# Calculated maximum atomic spin moment and gap between filled and empty levels of point defects in crystals that contain molybdenum

Here 8 point defects in crystals that contain molybdenum are set out with their maximum atomic spin moment and gap between filled and empty levels. None of these figures is measured: each was computed with r2SCAN in VASP. All geometries were taken from earlier relaxations with PBE.

| crystal | crystal structure | defect | max. spin moment of an atom (μB) | gap between filled and empty levels (eV) |
|---|---|---|---|---|
| MoTe2 | – | 12.5% As, sheet | 0.249 | 0.17 |
| Ca2WMoO8 | I-4 | Y-doped, cell of 24 atoms | 0.368 | 0.00 |
| CdMoSnO6 | P312 | H interstitial, cell of 28 atoms | 0.374 | 0.35 |
| W2MoSe3S3 | – | 16.7% I, sheet | 0.669 | 0.11 |
| Ba2CaMoO6 | I4/m | Mo vacancy, cell of 39 atoms | 0.827 | 0.11 |
| W3MoO12 | P4 | W vacancy (site 2 of 3), cell of 31 atoms | 1.373 | 0.40 |
| WMoO6 | P4mm | O interstitial, cell of 33 atoms | 1.497 | 0.97 |
| KAlMo2O8 | P-3m1 | Mo interstitial, cell of 37 atoms | 2.083 | 0.47 |

- Crystals with a larger gap between filled and empty levels tend, on the whole, to have a larger maximum atomic spin moment as well.
- Compare the H interstitial in CdMoSnO6 with the Mo vacancy in Ba2CaMoO6. The gap between filled and empty levels of the H interstitial in CdMoSnO6 is larger (0.35 eV against 0.11 eV), while its maximum atomic spin moment is smaller (0.374 μB against 0.827 μB).
- No crystal in the table exceeds the gap between filled and empty levels of the O interstitial in WMoO6, which is 0.97 eV, and none falls below that of Y-doped Ca2WMoO8, which is 0.00 eV.